## Results on volume per atom and density for crystals that contain gallium

Calculations with CP2K 2026.2 at the optB88-vdW level have now been completed for 7 crystals that contain gallium, and the table gives their volume per atom and density. Unlike the other columns, the mean atomic mass comes from the formula and not from the calculations.

| crystal | structure | mean atomic mass (u) | volume per atom (Å³) | density (g/cm³) |
|---|---|---|---|---|
| AlGa2N3 | Immm | 35 | 9.419 | 6.12 |
| GaInO3 | R3 | 47 | 12.031 | 6.42 |
| MgGaInO4 | R3m | 39 | 12.146 | 5.33 |
| Ga2B3As5 | R3m | 55 | 17.910 | 5.07 |
| Li2GaInS4 | I-4 | 41 | 21.762 | 3.12 |
| GaIn3As3P | Pmm2 | 84 | 27.692 | 5.02 |
| Ga4Bi3Sb | P-43m | 128 | 33.123 | 6.44 |

At 33.123 Å³, the volume per atom of Ga4Bi3Sb is the largest in the set, while AlGa2N3 comes lowest with 9.419 Å³. Looking across the table, volume per atom and mean atomic mass tend to rise together, although the trend is not strict. For MgGaInO4 and GaInO3, things go the other way: MgGaInO4 leads in volume per atom with 12.146 Å³ against 12.031 Å³, but its mean atomic mass is lower, at 39 u compared with 47 u.